Below are 8 crystals that contain tantalum with their Poisson's ratio and volume per atom, calculated with SevenNet-l3i5 using SevenNet 0.13.0.

```
crystal            Poisson's ratio  volume per atom (Å³)
Hf2TaNb2C5 (R3m)             0.252                 11.81
TaAlPb2O6 (Amm2)             0.265                 12.59
Lu2TaNbO8 (C2)               0.314                 12.06
TiTaNbSi6 (P2)               0.317                 14.57
TaNbAl2O8 (Cm)               0.321                 12.17
LuTaO4 (Pnc2)                0.331                 12.68
LaTaGe2O8 (I-4m2)            0.339                 12.97
TaNb2Co7Mo3 (R3m)            0.359                 13.20
```

The range of Poisson's ratio runs from 0.252 for Hf2TaNb2C5 up to 0.359 for TaNb2Co7Mo3. As a rule, a higher Poisson's ratio comes with a larger volume per atom here, with some exceptions.

LuTaO4 and TiTaNbSi6 are an exception. LuTaO4 has a higher Poisson's ratio than TiTaNbSi6 (0.331 and 0.317), but a smaller volume per atom (12.68 Å³ and 14.57 Å³). Compare Lu2TaNbO8 and TiTaNbSi6. Their Poisson's ratio is nearly equal, 0.314 and 0.317, while their volume per atom clearly differs, 12.06 Å³ and 14.57 Å³.